Table of bulk modulus, Young's modulus and volume per atom for crystals that contain tantalum

Below are 7 crystals that contain tantalum. For each one, SevenNet calculations at the SevenNet-l3i5 level give the bulk modulus, Young's modulus and volume per atom shown.

| crystal | bulk modulus (GPa) | Young's modulus (GPa) | volume per atom (Å³) |
|---|---|---|---|
| TaMoN2 (P-3m1) | 237 | 213 | 10.915 |
| TaRuPb2O6 (P4/mmm) | 166 | 175 | 13.323 |
| Sr2ScTaO6 (Amm2) | 131 | 172 | 13.718 |
| CaTaO3 (cubic perovskite) | 197 | 145 | 13.037 |
| ScTaO4 (I-4m2) | 173 | 140 | 13.541 |
| LaScTa2O8 (P2) | 136 | 126 | 13.150 |
| YTaPb2S6 (C2/m) | 63 | 53 | 24.743 |

Of all entries, YTaPb2S6 shows the largest volume per atom (24.743 Å³) and TaMoN2 the smallest (10.915 Å³). Sort the table by bulk modulus, and the volume per atom mostly decreases along it. ScTaO4 and LaScTa2O8 go against the tendency. The bulk modulus of ScTaO4 is higher (173 GPa, compared with 136 GPa), and still its volume per atom is larger: 13.541 Å³ compared with 13.150 Å³.